Crystals that contain nitrogen: basal-plane phonon-limited resistivity at 300 K, formation energy and electron mean free path at 300 K

The table lists the basal-plane phonon-limited resistivity at 300 K, formation energy and electron mean free path at 300 K of 8 crystals that contain nitrogen. All values were calculated with PBEsol in the unnamed code.

<table>
<tr><th>crystal</th><th>basal-plane phonon-limited resistivity at 300 K (μΩ cm)</th><th>formation energy (eV/atom)</th><th>electron mean free path at 300 K (nm)</th></tr>
<tr><td>TaNb4CN4 (P3m1)</td><td>16</td><td>-1.13</td><td>9.9</td></tr>
<tr><td>Zr2HfTiN4 (P4/mmm)</td><td>17</td><td>-1.87</td><td>4.0</td></tr>
<tr><td>TiTaN2 (P-3m1)</td><td>19</td><td>-1.37</td><td>4.3</td></tr>
<tr><td>Hf3TiN4 (P-6m2)</td><td>31</td><td>-1.81</td><td>8.1</td></tr>
<tr><td>ZrNbN2 (P-6m2)</td><td>32</td><td>-1.58</td><td>6.1</td></tr>
<tr><td>Ta3MoN2 (P3m1)</td><td>35</td><td>-0.75</td><td>2.9</td></tr>
<tr><td>Ti2CN (P-6m2)</td><td>42</td><td>-1.24</td><td>7.9</td></tr>
<tr><td>HfNbN2 (P6_3/mmc)</td><td>60</td><td>-1.52</td><td>2.2</td></tr>
</table>

The formation energy and the basal-plane phonon-limited resistivity at 300 K show no clear relation in this table. Among the crystals, 3 contain tantalum. On average, their formation energy is -1.08 eV/atom. The remaining crystals average -1.60 eV/atom.